Computed Poisson's ratio and band gap for crystals of space group P4mm that contain oxygen

Here we compare 9 crystals of space group P4mm that contain oxygen by their Poisson's ratio and band gap. Every value comes from a PBEsol calculation in the unnamed plane-wave code.

\begin{tabular}{lrr}
\hline
crystal & Poisson's ratio & band gap (eV) \\
\hline
Th2BiIO2 & 0.22 & 0.000 \\
VCdO3 & 0.39 & 0.000 \\
Th2SbIO2 & 0.21 & 0.000 \\
Th2AsIO2 & 0.11 & 0.157 \\
Th2PIO2 & 0.16 & 0.362 \\
W2SO5 & 0.19 & 0.437 \\
LaAg2BiSe2O2 & 0.32 & 0.456 \\
CaTi2PbO6 & 0.28 & 1.957 \\
TiSnPb2O6 & 0.31 & 2.234 \\
\hline
\end{tabular}

Between Th2AsIO2, at 0.11, and VCdO3, at 0.39, lie the Poisson's ratios of all the other crystals. Knowing the Poisson's ratio of a crystal here tells us little about its band gap. The mean Poisson's ratio reaches 0.17 in the 4 crystals that contain thorium and 0.30 in the remaining crystals. The series Th2PIO2 0.16, Th2AsIO2 0.11, Th2SbIO2 0.21, Th2BiIO2 0.22 shows no steady trend in the Poisson's ratio down the group.

Some of these crystals exist only on paper, and calculations of this kind do not reveal which of them can be made.